The calculations covered 14 crystals of space group P-43m. They were done in GPAW 26.7.0 with LDA. The table records the volume per atom and transverse speed of sound for each.

```
crystal   volume per atom (Å³)  transverse speed of sound (km/s)
SnC7                     7.770                             6.355
Si7Ge                   20.033                             4.708
Si7Sn                   21.196                             4.207
Ge5C3                   14.065                             4.097
SiSn3C4                 13.953                             4.086
Al4AsP3                 20.634                             4.057
Al4As3P                 21.782                             3.508
NbCu3S4                 19.179                             2.617
In4SbAs3                28.642                             2.107
Cu3PSe4                 19.631                             2.089
GaIn3Sb4                31.734                             2.025
Mg4TeSe3                26.887                             2.024
Zn3HgSe4                22.935                             1.991
Hg4Te3S                 30.930                             1.281
```

Of all the crystals, GaIn3Sb4 reached the largest volume per atom: 31.734 Å³. SnC7 had the smallest volume per atom: 7.770 Å³. Volume per atom and transverse speed of sound tended to move in opposite directions. A larger volume per atom usually came with a lower transverse speed of sound. An exception appeared with Si7Sn. Its volume per atom of 21.196 Å³ exceeded the 19.179 Å³ of NbCu3S4. Its transverse speed of sound of 4.207 km/s was nonetheless higher than that of NbCu3S4, which was 2.617 km/s. Among the crystals that contain carbon, 3 in all, the volume per atom averaged 11.929 Å³. The remaining crystals averaged 23.962 Å³.